Ionisation energy and band gap of single layers

Calculated values of ionisation energy and band gap are given below for 6 single layers. All were obtained with PW91 using Quantum ESPRESSO. All crystal structures had first been relaxed with PBEsol before the values were calculated.

```
crystal     ionisation energy (eV)  band gap (eV)
ZrNCl                         6.69          1.950
HfSnS4                        6.56          0.300
GaSe                          5.88          2.097
HfSeS                         5.77          0.762
SiGe10P12C                    5.72          1.266
SiGe5P6                       5.68          1.772
```

No clear relation between the ionisation energy and the band gap is apparent in this table. Among the crystals listed, ZrNCl has the highest ionisation energy, at 6.69 eV, and SiGe5P6 the lowest, at 5.68 eV.